# Lattice parameter a, formation energy and density of states near the Fermi level across crystals of space group R-3m that contain platinum

The table below has 9 crystals of space group R-3m that contain platinum in it. The columns are lattice parameter a, formation energy and density of states near the Fermi level. None of it is measured. It all comes from PBEsol runs in CP2K.

```
crystal,a (Å),formation energy (eV/atom),DOS within 0.2 eV of the Fermi level (states/eV per atom)
PtIr,2.749,0.089,1.30
PtRh,2.733,-0.014,1.65
PdPt,2.753,-0.038,1.84
Cu4Pt,2.637,-0.039,0.34
Al3Pt,2.954,-0.399,0.30
Ti3Co4Pt,4.115,-0.462,0.74
PtSnO2,3.315,-0.572,0.39
PtGeO2,3.029,-0.678,0.40
AlPt,2.898,-0.789,0.28
```

Put the formation energy next to the lattice parameter a. Mostly, when one goes up, the other goes down. The trend isn't perfect. Compare Ti3Co4Pt with AlPt. Formation energy: −0.462 eV/atom and −0.789 eV/atom. Lattice parameter a: 4.115 Å and 2.898 Å. So Ti3Co4Pt has the higher formation energy, but its lattice parameter a is larger.

Another exception is PtIr and Cu4Pt. Of the two, PtIr has the higher formation energy, 0.089 eV/atom to −0.039 eV/atom. Yet the lattice parameter a of PtIr is larger, 2.749 Å to 2.637 Å. The lattice parameter a runs from 2.637 Å for Cu4Pt up to 4.115 Å for Ti3Co4Pt.